## Crystals that contain tellurium: effective electron mass, Young's modulus, Debye temperature and elastic constant C33

Consider 9 crystals that contain tellurium. For each of them, effective electron mass, Young's modulus, Debye temperature and elastic constant C33 were calculated with PBEsol, using VASP, and the results are collected in the table.

```
crystal      structure  electron mass (mₑ)  Young's modulus (GPa)  elastic Debye temperature (K)  C33 (GPa)
Mg2HgTe2Se       I-4m2                0.09                   36.0                         170.40         44
MgCd3TeSe3        P3m1                0.08                   37.6                         177.88         76
Cd5Te4Se           R3m                0.05                   38.1                         162.14         72
Mg3Zn2CdTe6       P3m1                0.11                   38.4                         183.87         72
Mg3TeSeS          P3m1                0.21                   39.2                         237.75         77
MgZnCd2Te4       P-4m2                0.09                   40.7                         177.75         55
Ca2MgTe3         P-3m1                0.37                   64.5                         253.73         73
Zn2TeSe            R3m                0.08                   67.0                         244.07        104
SnPb4Te5        I4/mmm                0.12                   69.5                         192.62        129
```

Next, set Debye temperature against Young's modulus. On the whole, the crystals with a higher Debye temperature are those with a higher Young's modulus. Mg3Zn2CdTe6 runs against this trend. Its Debye temperature is higher than that of MgZnCd2Te4 (183.87 K against 177.75 K), yet its Young's modulus is lower (38.4 GPa against 40.7 GPa). Calculations of this kind do not show whether all of these crystals can be made, and some of them exist only on paper.